**Table of distance to the site's neighbours, change in volume per atom and maximum gap near the Fermi level for point defects in crystals that contain zinc**

Here we collect 8 point defects in crystals that contain zinc and list their distance to the site's neighbours, change in volume per atom and maximum gap near the Fermi level. All values were calculated with PBEsol, using VASP.

| crystal | crystal structure | defect | mean distance to neighbours (Å) | change in volume (%) | max. gap near the Fermi level (eV) |
|---|---|---|---|---|---|
| Li4Zn4As3P | P-43m | Cu-doped, cell of 24 atoms | 2.47 | -1.486 | 0.79 |
| MgZnO2 | R3m | Li-doped, cell of 32 atoms | 1.99 | -0.869 | 1.84 |
| Zn2Cd3Te5 | R3m | Ga-doped, cell of 30 atoms | 2.73 | -0.200 | 0.46 |
| ZnCd2Se3 | P3m1 | Li-doped, cell of 36 atoms | 2.57 | 0.021 | 0.71 |
| Mg2ZnO3 | I4/mmm | 6.67% N, +0.75% biaxial strain in the (001) plane | 2.09 | 0.564 | 2.02 |
| ZnSiO3 | R32 | 12.5% Al | 1.92 | 0.648 | 3.26 |
| Zn3Cd2Te5 | I-4m2 | 10% I | 2.92 | 2.754 | 0.78 |
| Zn5TeSe4 | I-4m2 | 20% Sb | 2.97 | 8.116 | 0.21 |

In most cases, going to a crystal with a larger maximum gap near the Fermi level brings a smaller distance to the site's neighbours. The tendency does not hold everywhere. Take Mg2ZnO3 with 6.67% N and Li-doped MgZnO2: Mg2ZnO3 with 6.67% N has the larger maximum gap near the Fermi level, 2.02 eV against 1.84 eV, but its distance to the site's neighbours of 2.09 Å is larger than the 1.99 Å of Li-doped MgZnO2.